For 17 point defects in crystals that contain oxygen, the distance to the site's neighbours, maximum gap near the Fermi level and change in volume per atom given below were calculated with LDA, using VASP.

| crystal | crystal structure | defect | mean distance to neighbours (Å) | max. gap near the Fermi level (eV) | change in volume (%) |
|---|---|---|---|---|---|
| MgZnO2 | P-4m2 | Mn-doped, cell of 32 atoms | 1.9939 | 1.1 | 0.5 |
| Sr3Ca2O5 | C2/m | Ba-doped, cell of 30 atoms | 2.5981 | 3.0 | 1.6 |
| KLaTi2O6 | P4/mmm | Sc-doped, cell of 40 atoms | 2.6503 | 2.1 | −0.2 |
| SrTiO3 | cubic perovskite | Sn-doped, cell of 40 atoms | 1.9977 | 1.9 | 1.7 |
| SiO2 | P4_2/mnm | Al-doped, cell of 24 atoms | 1.8450 | 5.7 | 1.7 |
| WO3 | P4/nmm | F-doped, −0.8% biaxial strain in the (001) plane, cell of 32 atoms | 1.9751 | 0.6 | −0.3 |
| AlCuO2 | R-3m | Cd-doped, cell of 28 atoms | 2.1178 | 1.2 | 2.7 |
| TiO2 | I4/mmm | 4.17% Cl | 2.2570 | 1.4 | 2.3 |
| Mg3ZnO4 | R-3m | 16.7% Al | 1.9574 | 2.9 | 0.9 |
| Ta2O5 | Cmmm | P-doped, cell of 28 atoms | 2.0118 | 0.6 | 1.6 |
| Mg5ZnO6 | Amm2 | 10% Li | 2.0534 | 2.8 | −1.2 |
| MgZn2O3 | Cmc2_1 | La-doped, cell of 36 atoms | 2.2511 | 1.7 | 4.2 |
| CaMg3O8 | R-3 | Sr-doped, cell of 48 atoms | 2.4150 | 3.3 | 2.8 |
| BaTiO3 | Amm2 | Na-doped, +1% biaxial strain in the (001) plane, cell of 30 atoms | 2.8175 | 1.9 | −1.0 |
| ScIn3O6 | R3 | Zr-doped, cell of 40 atoms | 2.1044 | 2.2 | 1.4 |
| BaSrO2 | R-3m | Sc-doped, cell of 28 atoms | 2.2198 | 2.2 | −4.0 |
| ZrO2 | P2_1/c | Y-doped, cell of 24 atoms | 2.2479 | 3.8 | 2.5 |

The largest and smallest values of the distance to the site's neighbours are those of Na-doped BaTiO3 (2.8175 Å) and Al-doped SiO2 (1.8450 Å). Among the crystals listed, the change in volume per atom gives no clear indication of the distance to the site's neighbours. For the 4 crystals that contain titanium, the distance to the site's neighbours averages 2.4306 Å. The remaining crystals average 2.1377 Å.